All values in the table were calculated with HSE06 using VASP. They cover the maximum atomic spin moment and gap between filled and empty levels of 21 point defects in crystals that contain zinc. Before these calculations, all structures were relaxed with r2SCAN.

```
crystal     crystal structure                                      defect  max. spin moment of an atom (μB)  gap between filled and empty levels (eV)
MgZnCd2S4                P3m1                  Mn-doped, cell of 32 atoms                             4.489                                     2.597
ZnSe                 wurtzite                  Mn-doped, cell of 36 atoms                             4.468                                     2.379
ZnSnP2                  I-42d                   W-doped, cell of 32 atoms                             1.302                                     0.987
ZnCdSiGeO6                 R3                  Cu-doped, cell of 40 atoms                             0.801                                     2.961
ZnMoO4                   P2/c                  Cu-doped, cell of 24 atoms                             0.788                                     2.886
MgZn5O6                  C222                  Cu-doped, cell of 24 atoms                             0.769                                     2.684
Mg2ZnO3                 P-6m2                  Cu-doped, cell of 36 atoms                             0.726                                     3.334
ZnGeO3                    R-3                  Au-doped, cell of 40 atoms                             0.608                                     1.549
Mg2Zn2CdO5                 Cm  Mg vacancy (site 2 of 2), cell of 29 atoms                             0.488                                     0.141
ZnCd5Se2S4                 Cm  Cd vacancy (site 2 of 5), cell of 23 atoms                             0.376                                     0.000
Mg3Zn5O8                   Cm                  Ag-doped, cell of 32 atoms                             0.362                                     0.891
Mg3Zn5S8                   Pm  Zn vacancy (site 5 of 5), cell of 31 atoms                             0.359                                     0.332
Mg2ZnCdS4                 R3m                   P-doped, cell of 32 atoms                             0.329                                     0.000
MgZn2Te3                 P3m1                  Sb-doped, cell of 24 atoms                             0.311                                     0.101
MgZn2O3                  P3m1                  Ag-doped, cell of 48 atoms                             0.274                                     0.000
CaZnF4                 I4_1/a                Zn vacancy, cell of 23 atoms                             0.248                                     0.710
Mg6ZnO7                  C2/m                  Sb-doped, cell of 42 atoms                             0.233                                     1.182
ZnCu2O4                I4_1/a         Zn-on-Cu antisite, cell of 28 atoms                             0.200                                     1.246
MgZnSe2                  P3m1                                    11.1% Ga                             0.168                                     0.000
ZnAlInO4                 Imma                  Cd-doped, cell of 28 atoms                             0.129                                     0.000
InGaZnO4                  R3m                  Sr-doped, cell of 28 atoms                             0.087                                     0.000
```

The maximum atomic spin moment follows the gap between filled and empty levels in most cases: a larger gap between filled and empty levels, a larger maximum atomic spin moment. The trend does not hold for the Zn-on-Cu antisite in ZnCu2O4 compared with the Cd vacancy in ZnCd5Se2S4. With a gap between filled and empty levels of 1.246 eV against 0.000 eV, the Zn-on-Cu antisite in ZnCu2O4 still has the smaller maximum atomic spin moment, 0.200 μB against 0.376 μB. Cu-doped Mg2ZnO3 versus Mn-doped ZnSe is a further counterexample: the gap between filled and empty levels is larger for Cu-doped Mg2ZnO3 (3.334 eV against 2.379 eV), whereas the maximum atomic spin moment is smaller for Cu-doped Mg2ZnO3 (0.726 μB against 4.468 μB).